This page gathers density of states near the Fermi level and density for 9 crystals of three elements. None of these numbers are measured. They come from r2SCAN calculations run in the unnamed plane-wave code.

```
crystal            DOS within 0.2 eV of the Fermi level (states/eV per atom)  density (g/cm³)
Ti3AsO2 (P-3m1)                                                        0.785            5.813
NbVMo2 (F-43m)                                                         0.731            8.975
VWN2 (P3m1)                                                            0.626            9.698
Co2RuSi6 (Immm)                                                        0.414            5.388
Ta2WN3 (R32)                                                           0.357           15.406
TiAl5Co (P4/mmm)                                                       0.355            3.806
Ta2Nb3C5 (C2/m)                                                        0.324           10.391
ThCu2Si2 (I4/mmm)                                                      0.273            8.346
NaAlGe (P4/nmm)                                                        0.083            3.218
```

The highest density in the table belongs to Ta2WN3 (15.406 g/cm³). The lowest density belongs to NaAlGe (3.218 g/cm³). Knowing the density of one of these crystals tells you little about its density of states near the Fermi level.